Crystals of space group Pnma that contain oxygen: band gaps

We calculated the band gaps of 12 crystals of space group Pnma that contain oxygen with PBE0@PBE, using GPAW. The table shows the results. The crystal structures had been relaxed with PBE before these calculations. The column for mean atomic mass follows from the formula of each crystal and does not depend on the calculations.

```json
[
  {"crystal": "Li2HClO", "band gap (eV)": 7.634, "mean atomic mass (u)": 13},
  {"crystal": "CdSnO3", "band gap (eV)": 2.853, "mean atomic mass (u)": 56},
  {"crystal": "KClO4", "band gap (eV)": 8.396, "mean atomic mass (u)": 23},
  {"crystal": "LaInO3", "band gap (eV)": 4.756, "mean atomic mass (u)": 60},
  {"crystal": "CaCO3", "band gap (eV)": 7.742, "mean atomic mass (u)": 20},
  {"crystal": "Li2HIO", "band gap (eV)": 6.068, "mean atomic mass (u)": 32},
  {"crystal": "PbCO3", "band gap (eV)": 5.069, "mean atomic mass (u)": 53},
  {"crystal": "Li3AsO4", "band gap (eV)": 6.825, "mean atomic mass (u)": 20},
  {"crystal": "Sr2WO5", "band gap (eV)": 5.246, "mean atomic mass (u)": 55},
  {"crystal": "SrCO3", "band gap (eV)": 7.204, "mean atomic mass (u)": 30},
  {"crystal": "HfO2", "band gap (eV)": 5.863, "mean atomic mass (u)": 70},
  {"crystal": "SrSnO3", "band gap (eV)": 3.747, "mean atomic mass (u)": 51}
]
```

The band gap and the mean atomic mass tend to move in opposite directions: a larger band gap usually goes with a lower mean atomic mass. An exception is HfO2, whose band gap of 5.863 eV is larger than that of SrSnO3 (3.747 eV), while its mean atomic mass, 70 u, is higher than that of SrSnO3, 51 u. The band gap ranges from 2.853 eV for CdSnO3 to 8.396 eV for KClO4.